The density, band gap and mean nearest-neighbour distance of 8 crystals that contain barium were calculated with PBE by means of GPAW. The values are reported in the table below.

| crystal | density (g/cm³) | band gap (eV) | mean nearest-neighbour distance (Å) |
|---|---|---|---|
| BaMgFeH6 (F-43m) | 3.78 | 1.45 | 1.83 |
| BaC2 (R-3m) | 4.57 | 1.40 | 1.87 |
| BaSrTi2O6 (Fm-3m) | 5.46 | 1.79 | 2.16 |
| Ba2SO (P3m1) | 3.85 | 2.32 | 2.70 |
| BaSrSi4 (P-3m1) | 3.78 | 0.00 | 2.71 |
| BaCd3Se4 (Pm-3m) | 5.91 | 0.00 | 3.03 |
| Ba3Sr3Pb2S2 (P-4m2) | 4.68 | 0.00 | 3.16 |
| BaPb (Cmcm) | 6.73 | 0.00 | 3.43 |

Crystals with a larger band gap tend to have a smaller mean nearest-neighbour distance. Comparison of Ba2SO with BaMgFeH6 shows a departure from this pattern. The band gap of Ba2SO is larger (2.32 eV compared with 1.45 eV), whereas its mean nearest-neighbour distance is larger (2.70 Å compared with 1.83 Å).